Crystals that contain tellurium: band gap, Young's modulus, Poisson's ratio and bulk modulus from calculation

For 6 crystals that contain tellurium, the band gap, Young's modulus, Poisson's ratio and bulk modulus were computed with PBEsol in CP2K, and the results appear in the table.

| crystal | structure | band gap (eV) | Young's modulus (GPa) | Poisson's ratio | bulk modulus (GPa) |
|---|---|---|---|---|---|
| Li2AlInTe4 | I-4 | 1.70 | 29.25 | 0.32 | 27 |
| AlGaAg2Te4 | I-4 | 0.53 | 46.03 | 0.34 | 48 |
| GeSnTeS | R3m | 0.21 | 67.31 | 0.24 | 43 |
| LaTe | rock salt | 0.00 | 59.36 | 0.34 | 62 |
| AlAgTe2 | P3m1 | 0.00 | 42.57 | 0.37 | 56 |
| Cd4TeSe2S | P3m1 | 0.00 | 38.45 | 0.37 | 50 |

Among the 3 crystals that contain aluminium, the band gap averaged 0.74 eV, against 0.07 eV among the rest. Crystals with a larger band gap mostly had a lower bulk modulus. A counterexample came from AlGaAg2Te4 and GeSnTeS: with 0.53 eV the band gap of AlGaAg2Te4 was larger than the 0.21 eV of GeSnTeS, but its bulk modulus of 48 GPa was higher than 43 GPa. It should be kept in mind that such calculations could not settle whether all of these crystals were makeable, as some existed only on paper.